**Table of mean nearest-neighbour distance, density and density of states near the Fermi level for crystals of three elements**

Below are the mean nearest-neighbour distance, density and density of states near the Fermi level of 10 crystals of three elements. The values come from PBEsol calculations done in VASP, not from measurement. The mean atomic mass is not a result of the calculations. It follows directly from the formula.

<table>
<tr><th>crystal</th><th>structure</th><th>mean nearest-neighbour distance (Å)</th><th>mean atomic mass (u)</th><th>density (g/cm³)</th><th>DOS within 0.2 eV of the Fermi level (states/eV per atom)</th></tr>
<tr><td>Ta4Ru2N3</td><td>C2/m</td><td>2.10</td><td>107.6</td><td>14.3</td><td>0.6</td></tr>
<tr><td>Ti2NbMo3</td><td>Cmmm</td><td>2.67</td><td>79.4</td><td>8.4</td><td>1.1</td></tr>
<tr><td>Pd3Bi2Te2</td><td>R-3m</td><td>2.73</td><td>141.8</td><td>10.6</td><td>0.4</td></tr>
<tr><td>Ru6GeSn</td><td>R-3m</td><td>2.53</td><td>99.7</td><td>11.5</td><td>1.1</td></tr>
<tr><td>LuYTl6</td><td>P4/mmm</td><td>3.28</td><td>186.3</td><td>12.2</td><td>0.5</td></tr>
<tr><td>Ag2Pd3Sn</td><td>C2/m</td><td>2.74</td><td>109.0</td><td>11.3</td><td>0.3</td></tr>
<tr><td>Sc3AlN</td><td>Pm-3m</td><td>2.37</td><td>35.2</td><td>3.5</td><td>0.5</td></tr>
<tr><td>FeCuSi2</td><td>Pmn2_1</td><td>2.29</td><td>43.9</td><td>6.0</td><td>0.3</td></tr>
<tr><td>MnCoB2</td><td>Pmn2_1</td><td>1.96</td><td>33.9</td><td>7.2</td><td>0.5</td></tr>
<tr><td>Ti4Co5Ni</td><td>P4/mmm</td><td>2.48</td><td>54.5</td><td>7.5</td><td>1.1</td></tr>
</table>

- At the top of the range in density sits Ta4Ru2N3 with 14.3 g/cm³, and at the bottom Sc3AlN with 3.5 g/cm³.
- As a rule, the density tends to be higher where the mean atomic mass is higher.
- Against the tendency, the density of Pd3Bi2Te2 is lower than that of Ta4Ru2N3 (10.6 g/cm³ against 14.3 g/cm³), even though Pd3Bi2Te2 has the higher mean atomic mass (141.8 u against 107.6 u).
- Although the atoms of Pd3Bi2Te2 are heavier than those of Ta4Ru2N3, each one occupies 22.2 Å³ compared with 12.5 Å³. Since density is mean atomic mass over volume per atom, this larger volume is what makes Pd3Bi2Te2 the less dense crystal.